Below are shear modulus, refractive index, transverse speed of sound and longitudinal speed of sound of 8 crystals of space group Pm-3m. The values come from PBEsol calculations run in VASP.

```json
[
  {"crystal": "Na3LiBr4", "shear modulus (GPa)": 13.22, "long-wavelength refractive index": 1.746, "transverse speed of sound (km/s)": 1.994, "longitudinal speed of sound (km/s)": 3.498},
  {"crystal": "Ca4S3O", "shear modulus (GPa)": 46.41, "long-wavelength refractive index": 2.248, "transverse speed of sound (km/s)": 4.108, "longitudinal speed of sound (km/s)": 6.852},
  {"crystal": "NaLi3F4", "shear modulus (GPa)": 44.86, "long-wavelength refractive index": 1.421, "transverse speed of sound (km/s)": 4.118, "longitudinal speed of sound (km/s)": 6.884},
  {"crystal": "NaLi3Cl4", "shear modulus (GPa)": 20.69, "long-wavelength refractive index": 1.704, "transverse speed of sound (km/s)": 3.101, "longitudinal speed of sound (km/s)": 5.283},
  {"crystal": "Na4HCl3", "shear modulus (GPa)": 15.54, "long-wavelength refractive index": 1.639, "transverse speed of sound (km/s)": 2.797, "longitudinal speed of sound (km/s)": 4.790},
  {"crystal": "Na3LiI4", "shear modulus (GPa)": 10.01, "long-wavelength refractive index": 1.905, "transverse speed of sound (km/s)": 1.608, "longitudinal speed of sound (km/s)": 2.852},
  {"crystal": "RbNa3Br4", "shear modulus (GPa)": 9.78, "long-wavelength refractive index": 1.678, "transverse speed of sound (km/s)": 1.746, "longitudinal speed of sound (km/s)": 3.151},
  {"crystal": "Na4H3I", "shear modulus (GPa)": 12.22, "long-wavelength refractive index": 1.829, "transverse speed of sound (km/s)": 2.430, "longitudinal speed of sound (km/s)": 4.107}
]
```

Every crystal holds the same rank in longitudinal speed of sound as in transverse speed of sound. Longitudinal speed of sound is highest for NaLi3F4, at 6.884 km/s, and lowest for Na3LiI4, at 2.852 km/s.